Calculated maximum atomic spin moment and gap between filled and empty levels of hydrogen interstitials

In the table, calculated values of the maximum atomic spin moment and gap between filled and empty levels are given for 11 hydrogen interstitials. The calculations were performed with VASP at the r2SCAN level.

\begin{tabular}{lrrrr}
\hline
crystal & crystal structure & defect & max. spin moment of an atom (μB) & gap between filled and empty levels (eV) \\
\hline
KBr & CsCl type & H interstitial, cell of 33 atoms & 0.31 & 2.5 \\
Cs2MnTe2 & Ibam & H interstitial, cell of 31 atoms & 4.32 & 1.6 \\
Rb3CuO2 & P2\_1/c & H interstitial, cell of 25 atoms & 0.06 & 0.2 \\
Al3As2P & I-4m2 & H interstitial, cell of 31 atoms & 0.11 & 0.2 \\
AlN & wurtzite & H interstitial, cell of 37 atoms & 0.30 & 0.8 \\
RbLuO2 & R-3m & H interstitial, cell of 29 atoms & 0.08 & 0.2 \\
MgS & wurtzite & H interstitial, cell of 37 atoms & 0.32 & 2.2 \\
YVO4 & I4\_1/amd & H interstitial, cell of 37 atoms & 0.88 & 0.4 \\
C & diamond & H interstitial, cell of 55 atoms & 0.31 & 0.3 \\
MnS & R-3m & H interstitial, cell of 29 atoms & 4.35 & 1.4 \\
ScAsO4 & I4\_1/amd & H interstitial, cell of 37 atoms & 0.25 & 1.2 \\
\hline
\end{tabular}

Among the crystals listed, the maximum atomic spin moment is largest for the H interstitial in MnS, at 4.35 μB, and smallest for the H interstitial in Rb3CuO2, at 0.06 μB. The maximum atomic spin moment and the gap between filled and empty levels are found to rise together in most cases. A departure from this tendency is seen for the H interstitial in MnS and the H interstitial in KBr. Although the maximum atomic spin moment of the H interstitial in MnS (4.35 μB) is larger than that of the H interstitial in KBr (0.31 μB), its gap between filled and empty levels is smaller, at 1.4 eV against 2.5 eV. For the H interstitial in C relative to the H interstitial in ScAsO4, too, the tendency is not observed. With 0.31 μB against 0.25 μB, the maximum atomic spin moment of the H interstitial in C is larger, whereas its gap between filled and empty levels of 0.3 eV is smaller than the value of 1.2 eV found for the H interstitial in ScAsO4.